# Calculated Poisson's ratio and transverse speed of sound of crystals that contain tungsten

This table gives Poisson's ratio and transverse speed of sound for 10 crystals that contain tungsten. Calculations done in UPET at the PET-OMAD-S level.

| crystal | structure | Poisson's ratio | transverse speed of sound (km/s) |
|---|---|---|---|
| Ti2NbW3N6 | P3m1 | 0.25 | 4.1 |
| RbKW2O6 | Fm-3m | 0.25 | 3.9 |
| WP | WC type | 0.28 | 3.2 |
| Nb2WMoAs4 | Pmm2 | 0.27 | 3.1 |
| WMoGe2 | P2_1 | 0.28 | 3.0 |
| Al2W5Mo | P-4m2 | 0.27 | 3.0 |
| W5MoN6 | Imm2 | 0.35 | 2.8 |
| TiAl3WSn | Fdd2 | 0.28 | 2.8 |
| NbW2Mo | Imm2 | 0.34 | 2.5 |
| Ta7W | Im-3m | 0.44 | 1.2 |

Where the Poisson's ratio is higher, the transverse speed of sound is mostly lower. WP and Al2W5Mo go against this. Poisson's ratio: 0.28 for WP, 0.27 for Al2W5Mo. Transverse speed of sound: 3.2 km/s for WP, 3.0 km/s for Al2W5Mo. So WP has the higher Poisson's ratio but the higher transverse speed of sound.